**Longitudinal speed of sound and formation energy across crystals of four elements**

This screening covered 18 crystals of four elements. Their longitudinal speed of sound and formation energy were computed with PET-MAD-S 1.6 in UPET and are collected in the table. The mean atomic mass is not a calculated result. It follows directly from the chemical formula.

| crystal | longitudinal speed of sound (km/s) | formation energy (eV/atom) | mean atomic mass (u) |
|---|---|---|---|
| Ca12AsP3N4 (Pm) | 6.6 | -1.261 | 35.24 |
| YScAg2S4 (Cmm2) | 4.9 | -1.511 | 59.73 |
| Al2Ga2SbP3 (Amm2) | 5.7 | -0.462 | 51.01 |
| CdHg4Te4S (Cm) | 2.8 | -0.275 | 145.72 |
| CsPbIF2 (Pmmm) | 2.5 | -2.254 | 101.00 |
| Ga4In4As3P5 (P1) | 4.9 | -0.406 | 69.86 |
| Sc3AlInN5 (R3m) | 8.6 | -1.563 | 34.67 |
| Al2InBAs4 (P3m1) | 5.3 | -0.203 | 59.91 |
| AlGaIn6P8 (P1) | 5.1 | -0.413 | 64.59 |
| HfTiSiC (Pmc2_1) | 6.3 | -0.438 | 66.61 |
| Al2GaSb2N (Cm) | 4.9 | -0.275 | 63.54 |
| Cs2TeICl5 (I4mm) | 2.3 | -1.466 | 77.51 |
| YSc2InAs4 (I4/mmm) | 4.9 | -1.194 | 74.17 |
| ZrTi2WC4 (I-4m2) | 7.7 | -0.764 | 52.36 |
| K2MgZnF6 (Fm-3m) | 6.3 | -3.232 | 28.19 |
| Li2HgPbTe4 (I-42m) | 2.5 | -0.534 | 116.51 |
| TaWMo2As6 (Cm) | 4.6 | -0.289 | 100.62 |
| Sc4GaInN6 (C2/m) | 8.2 | -1.473 | 37.37 |

In this set, a higher mean atomic mass generally comes with a lower longitudinal speed of sound, although the relation is not strict. The rule does not hold for every pair. Although HfTiSiC has the higher mean atomic mass (66.61 u, compared with 59.73 u for YScAg2S4), its longitudinal speed of sound of 6.3 km/s is higher than the 4.9 km/s of YScAg2S4. Averaged over the 3 crystals that contain tellurium, the longitudinal speed of sound is 2.5 km/s. For the remaining crystals the mean is 5.8 km/s.